VASP 6.6.1 calculations at the PBE level gave the minimum direct gap and effective hole mass of the 8 crystals that contain silicon listed here. The mean atomic mass is not a calculated result but follows from the formula.

| crystal | minimum direct gap (eV) | hole mass (mₑ) | mean atomic mass (u) |
|---|---|---|---|
| Si5C3 (C2/c) | 0.4 | 0.4 | 22 |
| TiSiO4 (Fmmm) | 3.4 | 1.5 | 23 |
| Si5C2 (Imma) | 0.7 | 0.3 | 23 |
| ZrTiSi2O8 (I-4m2) | 2.6 | 2.3 | 27 |
| SiGe3O8 (P2/m) | 1.9 | 1.3 | 31 |
| TiSiSn2O8 (C2/m) | 1.8 | 1.7 | 37 |
| Zr2HfSiO8 (I-42m) | 4.4 | 2.1 | 43 |
| Zr2HfSiO8 (Pmm2) | 1.6 | 1.4 | 43 |

Zr2HfSiO8 (I-42m) has the largest minimum direct gap in the table (4.4 eV), and Si5C3 has the smallest (0.4 eV). Minimum direct gap and effective hole mass mostly rise together here. Compare TiSiO4 and ZrTiSi2O8: the minimum direct gap is 3.4 eV against 2.6 eV, the effective hole mass 1.5 mₑ against 2.3 mₑ, so TiSiO4 combines a larger minimum direct gap with an effective hole mass that is smaller. Averaged over the 3 crystals that contain zirconium, the minimum direct gap is 2.9 eV. The remaining crystals average 1.6 eV.